### Crystals of four elements: Young's modulus and longitudinal speed of sound

Calculations with MACE-MPA-0 in MACE 0.3.16 supplied the Young's modulus and longitudinal speed of sound shown for the 8 crystals of four elements in this table. These results say nothing about whether each crystal can be made, and some of the structures exist only on paper.

| crystal | structure | Young's modulus (GPa) | longitudinal speed of sound (km/s) |
|---|---|---|---|
| La3Sn2N3O4 | Immm | 163.5 | 5.7 |
| BaSrCu6O8 | Immm | 94.2 | 4.9 |
| AlIn5Ag6O12 | P-31m | 98.1 | 4.8 |
| AlGaInSb3 | P-4m2 | 57.8 | 3.9 |
| LiCrAsBr | P3m1 | 49.9 | 3.9 |
| Ba6GeSnO2 | Fm-3m | 59.0 | 3.7 |
| Cu2AgAuSn2 | P4/mmm | 48.2 | 3.1 |
| Mg2In2HgSn | Pm | 18.0 | 2.6 |

No crystal here exceeds La3Sn2N3O4 in Young's modulus, and none falls below Mg2In2HgSn, whose value of 18.0 GPa compares with 163.5 GPa for La3Sn2N3O4. Crystals with a higher longitudinal speed of sound tend to have a higher Young's modulus as well, though the trend is not strict. Compare LiCrAsBr with Ba6GeSnO2. The former has the higher longitudinal speed of sound, 3.9 km/s against 3.7 km/s, but its Young's modulus is lower, 49.9 GPa against 59.0 GPa.